Here we turn to 8 point defects in crystals that contain oxygen. Their maximum atomic spin moment and maximum gap near the Fermi level, as calculated with MS0 in VASP 6.6.1, are listed in the table that follows. The geometries entering these calculations come from a prior relaxation with r2SCAN.

```
crystal	crystal structure	defect	max. spin moment of an atom (μB)	max. gap near the Fermi level (eV)
ZrSiO4	I4_1/a	In-doped, cell of 60 atoms	0.1	4.7
NbInO4	P2/c	Zn-doped, cell of 24 atoms	0.1	3.6
MgSiO3	C2/c	Sb-doped, cell of 60 atoms	0.2	2.7
KNbO3	Amm2	Ge-doped, cell of 40 atoms	0.1	2.3
LiNbO3	R3c	12.5% K	0.7	1.7
SrTiO3	cubic perovskite	Ir-doped, cell of 40 atoms	0.6	1.3
Mg6NiO8	Fm-3m	Ni-on-Mg antisite, cell of 30 atoms	1.7	1.2
BiSeO	I4/mmm	As-doped, cell of 30 atoms	0.2	0.3
```

We can see a general tendency here: where the maximum gap near the Fermi level is larger, the maximum atomic spin moment is mostly smaller. The tendency does not hold for LiNbO3 with 12.5% K and As-doped BiSeO. With a larger maximum gap near the Fermi level (1.7 eV against 0.3 eV), LiNbO3 with 12.5% K still has a larger maximum atomic spin moment (0.7 μB against 0.2 μB).